Listed here are 12 crystals of space group I-4m2 that contain sulfur with their band gap, formation energy and lattice parameter a, calculated with WC in SIESTA. The calculations say nothing about whether each of these crystals can be made. Some are known only on paper.

```
crystal,band gap (eV),formation energy (eV/atom),a (Å)
GeBiSbS4,0.00,-0.2621,5.5437
GeSb2S4,0.00,-0.2960,5.4660
Hg3TeS2,0.00,-0.2336,4.3613
Hg5Se4S,0.00,-0.2670,4.3518
Cd3TeS2,0.58,-0.5114,4.3048
Cd5Se4S,0.65,-0.5825,4.2958
MgCd2SeS2,1.42,-0.8927,4.1712
Zn3TeS2,1.17,-0.5901,4.0037
Zn5Se4S,1.43,-0.6230,3.9860
MgZn2SeS2,2.04,-0.9494,3.9537
MgZn2S3,2.49,-1.0258,3.8773
MgCu2SeS2,0.00,-0.4873,3.8718
```

There is a tendency for the band gap to decrease as the formation energy increases. Compare Zn5Se4S and MgCd2SeS2. The formation energy is -0.6230 eV/atom for Zn5Se4S and -0.8927 eV/atom for MgCd2SeS2. The band gap of Zn5Se4S, 1.43 eV, is nevertheless larger than that of MgCd2SeS2, 1.42 eV.